# Calculated work function and density of states near the Fermi level for films with (001) faces

13 films with (001) faces with their work function and density of states near the Fermi level, calculated with PBEsol in GPAW 26.7.0.

| crystal | crystal structure | film | work function (eV) | DOS within 0.2 eV of the Fermi level (states/eV per atom) |
|---|---|---|---|---|
| Ag2Au3(001) | – | 7 Å, Ag at the surface | 4.277 | 0.27 |
| Zr2HfN3(001) | I4/mmm | 13.6 Å | 2.221 | 0.32 |
| NiSi(001) | – | 9 Å, Ni at the surface | 4.787 | 0.33 |
| Pd3B(001) | Pnma | 4.8 Å | 5.003 | 0.37 |
| BaCaSi2(001) | – | 8 Å, Ba at the surface | 2.190 | 0.52 |
| MnSe2(001) | – | 9 Å, Se at the surface | 4.771 | 0.62 |
| Fe(001) | fcc | 5.5 Å | 4.925 | 0.81 |
| Zr2AlPt(001) | – | 8 Å, Al at the surface | 4.251 | 0.93 |
| Ir(001) | fcc | 21.1 Å | 5.666 | 0.98 |
| Al4Co3(001) | C2/m | 9.0 Å | 4.307 | 1.06 |
| Nb2HBr(001) | – | 8 Å, Br at the surface | 3.818 | 1.11 |
| Nb(001) | bcc | 14.7 Å | 3.700 | 1.16 |
| Ir2Ru3(001) | – | 9 Å, Ir at the surface | 5.510 | 1.32 |

The largest work function belongs to Ir(001) at 5.666 eV, the smallest work function to BaCaSi2(001) at 2.190 eV. Density of states near the Fermi level shows no clear dependence on work function among these crystals. Similar work function, different density of states near the Fermi level: Pd3B(001) has 5.003 eV and 0.37 states/eV per atom, Fe(001) has 4.925 eV and 0.81 states/eV per atom.